### Crystals that contain aluminium: calculated mean nearest-neighbour distance and density

Calculations with SevenNet at the SevenNet-l3i5 level yielded the mean nearest-neighbour distance and density reported below for 8 crystals that contain aluminium. The column of mean atomic masses is derived from the formulas and is not a result of the calculations.

| crystal | structure | mean nearest-neighbour distance (Å) | density (g/cm³) | mean atomic mass (u) |
|---|---|---|---|---|
| AlGaIn2S6 | P1 | 2.30 | 3.37 | 51.87 |
| MnAlGaFeF10 | Cm | 1.88 | 3.62 | 28.39 |
| AlAgTeS | P1 | 2.45 | 4.65 | 73.63 |
| AlGa2N3 | Cm | 1.93 | 5.08 | 34.74 |
| AlGaIn2N4 | P3m1 | 2.00 | 5.84 | 47.80 |
| Al3Co2Cu3 | P-6m2 | 2.38 | 6.18 | 48.68 |
| AlInAg2O4 | C2/m | 2.03 | 6.55 | 52.69 |
| AlCo2Ag2Sb | P3m1 | 2.54 | 7.95 | 80.39 |

The mean nearest-neighbour distance ranges from 1.88 Å for MnAlGaFeF10 to 2.54 Å for AlCo2Ag2Sb. The mean nearest-neighbour distance and the mean atomic mass tend to increase together, so that crystals whose mean nearest-neighbour distance is larger mostly show a higher mean atomic mass. This trend does not hold for every pair, however. Of Al3Co2Cu3 and AlInAg2O4, Al3Co2Cu3 has the larger mean nearest-neighbour distance (2.38 Å against 2.03 Å), yet its mean atomic mass (48.68 u) is lower than that of AlInAg2O4 (52.69 u). Whether each of these crystals can actually be made cannot be decided from such calculations, and some are known only on paper.